Crystals of space group Fm-3m: Poisson's ratio and volume per atom

For 16 crystals of space group Fm-3m, the table gives the Poisson's ratio and volume per atom that UPET yields at the PET-OMat-S level.

```
crystal     Poisson's ratio  volume per atom (Å³)
BiSb3                 0.421                28.513
Sr2CrFeSe6            0.460                24.139
Ca6SiGeN2             0.214                22.312
Li3Bi                 0.210                18.998
Sc6InSnC2             0.178                18.784
HfVF6                 0.306                17.458
AuPt7                 0.411                15.837
Al7Pt                 0.325                15.635
Ba2FeTeO6             0.363                14.243
RbKCu2F6              0.306                13.860
Sr2VSbO6              0.312                13.035
SrRu2PbO6             0.338                12.617
GaCu7                 0.348                12.180
La2AlFeO6             0.227                11.220
CoNi7                 0.290                10.773
LaGdB12               0.260                10.090
```

We find no clear link between the Poisson's ratio and the volume per atom in this set. The table places BiSb3 at the top in volume per atom, with 28.513 Å³, and LaGdB12 at the bottom, with 10.090 Å³. Averaged over the 4 crystals that contain oxygen, the volume per atom comes to 12.779 Å³, against 17.382 Å³ for the rest.